For 10 crystals of space group I4/m, we calculated the minimum optical phonon frequency and birefringence with PBEsol, using VASP 6.6.1. The results are collected in the table that follows.

```
crystal    min. optical phonon at Γ (cm⁻¹)  birefringence, extraordinary less ordinary index
Mg2HfTiO6                             -266                                             0.000
Ca2TiSnO6                             -146                                             0.029
Ca2TaGaO6                             -129                                             0.033
La2ScAlO6                             -100                                             0.098
HfTiPb2O6                              -63                                             0.018
Sr2TaAlO6                              -41                                             0.000
Sr2ZnWO6                               -28                                             0.010
Ba2CaTeO6                               27                                             0.008
Ba2CaMoO6                               43                                             0.015
Mg4ZnO5                                196                                             0.021
```

Knowing the minimum optical phonon frequency of a crystal here tells us little about its birefringence.

In the table of phonon frequencies, a negative number marks an imaginary frequency. Such a value means that the structure is not stable in the form shown. These results say nothing about whether each crystal can be made in practice, and some of the crystals exist only as calculated structures.